**Poisson's ratio and longitudinal speed of sound for crystals that contain nickel**

For 9 crystals that contain nickel, Poisson's ratio and longitudinal speed of sound were calculated with PET-OMat-S, using UPET.

| crystal | Poisson's ratio | longitudinal speed of sound (km/s) |
|---|---|---|
| FeNiPt2 (P3m1) | 0.35 | 4.43 |
| NiPdGe2 (Pmn2_1) | 0.34 | 4.61 |
| CaCoNiGe2 (I-4m2) | 0.31 | 4.75 |
| Co3Ni2Pd3 (Pmm2) | 0.30 | 5.00 |
| Co2NiRh (Pmm2) | 0.24 | 5.35 |
| CoNiPdRu (Pmmm) | 0.30 | 5.38 |
| Y2NiSi3 (P-6m2) | 0.30 | 5.65 |
| Co3Ni2Ru (Pmmm) | 0.29 | 5.73 |
| Al2NiRu (Heusler) | 0.30 | 6.47 |

A lower longitudinal speed of sound is mostly found in crystals whose Poisson's ratio is higher. Al2NiRu does not fit this trend. Its Poisson's ratio is higher than that of Co2NiRh (0.30 against 0.24), yet its longitudinal speed of sound is higher (6.47 km/s against 5.35 km/s). The highest longitudinal speed of sound belongs to Al2NiRu (6.47 km/s), the lowest to FeNiPt2 (4.43 km/s).